# A survey of shear modulus, transverse speed of sound, longitudinal speed of sound and Fermi velocity in crystals with the Heusler structure that contain tungsten

The table below lists the calculated shear modulus, transverse speed of sound, longitudinal speed of sound and Fermi velocity of 9 crystals with the Heusler structure that contain tungsten. All values were obtained with PBEsol in VASP 6.6.1.

```
crystal  shear modulus (GPa)  transverse speed of sound (km/s)  longitudinal speed of sound (km/s)  mean Fermi velocity (×10⁵ m/s)
TaFe2W                  60.2                             2.029                                 4.8                           3.088
V2RuW                  125.8                             3.268                                 6.1                           3.112
RuWMo2                  97.3                             2.720                                 5.7                           3.750
TiV2W                   56.3                             2.413                                 5.4                           3.776
NbV2W                   42.1                             1.983                                 5.1                           4.688
RuWSi2                  70.4                             2.556                                 5.7                           4.741
TaV2W                   60.1                             2.138                                 4.9                           4.844
V2WMo                   71.1                             2.515                                 5.6                           6.349
V2ReW                  124.5                             2.967                                 5.7                           6.997
```

Of all the entries, V2ReW shows the highest Fermi velocity and TaFe2W the lowest: 6.997 ×10⁵ m/s against 3.088 ×10⁵ m/s. In this table, the transverse speed of sound and the Fermi velocity show no clear relation to each other. RuWSi2 and V2WMo have nearly the same transverse speed of sound, 2.556 km/s and 2.515 km/s, but clearly different Fermi velocities: 4.741 ×10⁵ m/s and 6.349 ×10⁵ m/s.